Below are 8 crystals that contain niobium. The density of states near the Fermi level and mean nearest-neighbour distance in the table come from vdW-DF-cx calculations run in VASP 6.6.1.

```
crystal                    DOS within 0.2 eV of the Fermi level (states/eV per atom)  mean nearest-neighbour distance (Å)
NbTe2 (R3m)                                                                    0.942                                 2.80
NbO2 (R3m)                                                                     0.814                                 2.09
NbPt2 (Immm)                                                                   0.540                                 2.79
LaNbO3 (cubic perovskite)                                                      0.498                                 2.20
TiNbN2 (P4/mmm)                                                                0.477                                 2.16
Zr2HfNbN4 (P-6m2)                                                              0.361                                 2.24
BaNbO3 (cubic perovskite)                                                      0.252                                 2.22
TaNbN2 (Imm2)                                                                  0.072                                 2.22
```

The density of states near the Fermi level ranges from 0.072 states/eV per atom for TaNbN2 up to 0.942 states/eV per atom for NbTe2. In this table the density of states near the Fermi level and the mean nearest-neighbour distance show no clear relation. Of these crystals, 3 contain nitrogen. Their mean density of states near the Fermi level is 0.303 states/eV per atom, while the others have a mean of 0.609 states/eV per atom.